**Calculated values of densities of states near the Fermi level for a set of crystals of four elements**

This table collects 15 crystals of four elements. Their densities of states near the Fermi level were calculated with SIESTA at the LDA level. The structures used here were relaxed beforehand with rev-vdW-DF2. The mean atomic mass column needs no calculation of its own, since the formula fixes it.

| crystal | mean atomic mass (u) | DOS within 0.2 eV of the Fermi level (states/eV per atom) |
|---|---|---|
| VWSe2S2 (P3m1) | 76.1 | 0.535 |
| VWSe3S (P3m1) | 84.0 | 0.582 |
| CoIrAs2O6 (P4mm) | 49.7 | 0.578 |
| ReWTe2Se2 (P3m1) | 130.5 | 0.598 |
| Si2GeSnC2 (P3m1) | 45.3 | 0.319 |
| GaGeBiTe4 (R3m) | 123.1 | 0.276 |
| MnNi2SnS6 (Cm) | 48.3 | 0.560 |
| MoSnTe3Se (P3m1) | 112.7 | 0.359 |
| NbVSe2S2 (P-3m1) | 61.0 | 0.684 |
| Si3Ge2Sn2C3 (P3m1) | 50.3 | 0.151 |
| ReWTe3Se (P3m1) | 138.6 | 0.537 |
| ZrVSe2S2 (P-3m1) | 60.7 | 0.351 |
| CoIrSb2O6 (P4mm) | 59.1 | 0.727 |
| Si3Sn2Pb2C3 (P3m1) | 77.2 | 0.327 |
| HfVSe2S2 (P-3m1) | 75.2 | 0.329 |

At the upper end of the density of states near the Fermi level range is CoIrSb2O6, with 0.727 states/eV per atom. At the lower end is Si3Ge2Sn2C3, with 0.151 states/eV per atom. Knowing the density of states near the Fermi level of a crystal here tells you little about its mean atomic mass.